Calculated band gap and formation energy for crystals of two elements

Below you will find 8 crystals of two elements. Their band gap and formation energy were calculated with r2SCAN+D4, and the unnamed code was the program used. The column with the mean atomic mass is worked out from the formula and is not an output of the calculations.

```
crystal     structure  band gap (eV)  formation energy (eV/atom)  mean atomic mass (u)
Al4C3            R-3m           1.70                      -0.227                  20.6
CoAl        CsCl type           0.00                      -0.559                  43.0
PbSe             Cmcm           1.23                      -0.641                 143.1
CdS         rock salt           0.75                      -0.753                  72.2
NaSe         P6_3/mmc           0.85                      -0.987                  51.0
Na2Te    antifluorite           2.69                      -1.112                  57.9
Li2O2        P6_3/mmc           2.45                      -1.561                  11.5
Nb2O5            C2/c           3.09                      -2.935                  38.0
```

One trend stands out: when the band gap is larger, the formation energy is in most cases lower. Exceptions do occur, such as Al4C3 compared with CdS. With 1.70 eV against 0.75 eV, Al4C3 has the larger band gap, but its formation energy (-0.227 eV/atom) is higher than that of CdS (-0.753 eV/atom).